**Calculated density and lattice parameter a for crystals with the fcc structure**

Here we look at 14 crystals with the fcc structure. Their density and lattice parameter a were calculated with CHGNet 0.3.0 in the chgnet package and are given in the table.

```
crystal  density (g/cm³)   a (Å)
Li                   0.6  4.3532
Sr                   2.7  6.0310
La                   6.1  5.3240
In                   6.9  4.8059
Sn                   7.0  4.8271
Cr                   7.2  3.6340
Sb                   7.4  4.7898
Nb                   8.2  4.2306
Fe                   8.7  3.4956
Mo                   9.9  4.0136
Ag                  10.0  4.1590
Ta                  16.0  4.2217
W                   18.5  4.0426
Pt                  20.6  3.9765
```

Sr has the largest lattice parameter a here, 6.0310 Å, while Fe has the smallest lattice parameter a, 3.4956 Å. Crystals with a larger lattice parameter a mostly have a lower density. The tendency does not hold everywhere. Compare Ta and Cr: the lattice parameter a is 4.2217 Å for Ta and 3.6340 Å for Cr, while the density is 16.0 g/cm³ for Ta and 7.2 g/cm³ for Cr, so the density of Ta is higher. A similar lattice parameter a does not mean a similar density: Mo has 4.0136 Å and W has 4.0426 Å, but their densities are 9.9 g/cm³ and 18.5 g/cm³.